Films with (010) faces and their calculated density of states near the Fermi level and surface energy

The table below contains 12 films with (010) faces, together with their density of states near the Fermi level and surface energy as calculated in Quantum ESPRESSO with PBEsol.

```
crystal          crystal structure    film  DOS within 0.2 eV of the Fermi level (states/eV per atom)  surface energy (J/m²)
TiVSi4(010)                   Amm2   3.5 Å                                                       1.24                   2.30
RuGeO4(010)                   Cmmm   9.5 Å                                                       0.59                   1.50
Nb2SnS(010)                   Imm2   3.5 Å                                                       0.96                   1.56
TiTaO4(010)                   Cmmm  10.1 Å                                                       0.44                   0.60
Y2AlSi2Sn(010)                C2/m   6.2 Å                                                       0.52                   1.06
RuWO5(010)                    Amm2   7.8 Å                                                       0.21                   0.76
NiAs2(010)                    Pnnm   8.6 Å                                                       0.47                   1.15
TiNiSi(010)                   Pnma   3.6 Å                                                       0.89                   2.54
PdSe2(010)                    Pa-3   6.4 Å                                                       0.25                   0.33
TiIrSi2(010)                Pmc2_1   4.6 Å                                                       0.74                   1.73
WMoO5(010)                    Amm2   9.3 Å                                                       0.31                   0.86
SrCaNi4As4(010)               C2/m   4.1 Å                                                       0.54                   0.93
```

The density of states near the Fermi level is highest for TiVSi4(010), at 1.24 states/eV per atom, and lowest for RuWO5(010), at 0.21 states/eV per atom. In most cases, the crystals with a higher density of states near the Fermi level are also those with a higher surface energy. The tendency does not hold for every pair. For SrCaNi4As4(010), the density of states near the Fermi level is higher than for NiAs2(010) (0.54 states/eV per atom and 0.47 states/eV per atom), but the surface energy is lower (0.93 J/m² and 1.15 J/m²). Separating the 4 crystals that contain silicon from the rest gives a mean density of states near the Fermi level of 0.85 states/eV per atom for the former and 0.47 states/eV per atom for the latter.